**Films with (10-11) faces and their surface energy and mean nearest-neighbour distance**

I calculated the surface energy and mean nearest-neighbour distance of 9 films with (10-11) faces with PBE, running the unnamed code, and set out the values in the table below.

| crystal | crystal structure | film | surface energy (J/m²) | mean nearest-neighbour distance (Å) |
|---|---|---|---|---|
| Bi(10-11) | R-3m | 7.6 Å | 0.2 | 3.125 |
| Ti2O(10-11) | CdI2 type | 11.4 Å | 1.6 | 2.095 |
| GeSb2Se4(10-11) | R-3m | 10.6 Å | 0.0 | 2.664 |
| TiNiO3(10-11) | R-3 | 8.4 Å | 1.1 | 1.868 |
| LiNbO3(10-11) | R-3 | 17.3 Å | 0.6 | 1.915 |
| Ag2O(10-11) | CdI2 type | 12.1 Å | 0.5 | 2.293 |
| Pt3Te4(10-11) | R-3m | 3.5 Å | 0.4 | 2.591 |
| ZrCo6Ge6(10-11) | P6/mmm | 3.8 Å | 1.4 | 2.338 |
| PtAs2(10-11) | P-3m1 | 7.8 Å | 0.6 | 2.520 |

I find that surface energy and mean nearest-neighbour distance tend to move in opposite directions: where the surface energy is higher, the mean nearest-neighbour distance is usually smaller. Consider ZrCo6Ge6(10-11) and LiNbO3(10-11). The surface energy is 1.4 J/m² for ZrCo6Ge6(10-11) and 0.6 J/m² for LiNbO3(10-11), so ZrCo6Ge6(10-11) has the higher surface energy. Its mean nearest-neighbour distance, however, is larger: 2.338 Å, as against 1.915 Å. Of the crystals in the table, Bi(10-11) has the largest mean nearest-neighbour distance, 3.125 Å, and TiNiO3(10-11) the smallest, 1.868 Å.